**Ionisation energy, band gap and electron affinity for films that contain germanium**

For each of 6 films that contain germanium, the ionisation energy, band gap and electron affinity were calculated using LDA as implemented in CP2K 2026.2, and the results are collected in the following table.

| crystal | crystal structure | film | ionisation energy (eV) | band gap (eV) | electron affinity (eV) |
|---|---|---|---|---|---|
| SiGe(0001) | P-6m2 | 6.4 Å, H-capped | 4.19 | 1.036 | 3.16 |
| GeSn(100) | Pmma | 4.3 Å, H-capped | 4.74 | 1.577 | 3.17 |
| Ge3Sn(11-20) | R3m | 6.3 Å, H-capped | 4.36 | 1.183 | 3.18 |
| Si2Ge3Sn(010) | Imm2 | 18.0 Å, H-capped | 3.98 | 0.504 | 3.47 |
| GeSnS2(010) | Cm | 5.9 Å | 4.53 | 0.492 | 4.04 |
| Ge2SnN4(010) | P2_1/m | 6.4 Å | 6.20 | 0.677 | 5.52 |

On the whole, the band gap tends to be smaller where the electron affinity is larger. A comparison of GeSn(100) and SiGe(0001) runs against this tendency. GeSn(100) has the larger electron affinity of the two (3.17 eV against 3.16 eV), while its band gap (1.577 eV) is larger than that of SiGe(0001) (1.036 eV). A similar electron affinity does not imply a similar band gap: SiGe(0001) and GeSn(100) have an electron affinity of 3.16 eV and 3.17 eV respectively, whereas their band gaps are 1.036 eV and 1.577 eV. The band gap ranges from 0.492 eV for GeSnS2(010) to 1.577 eV for GeSn(100).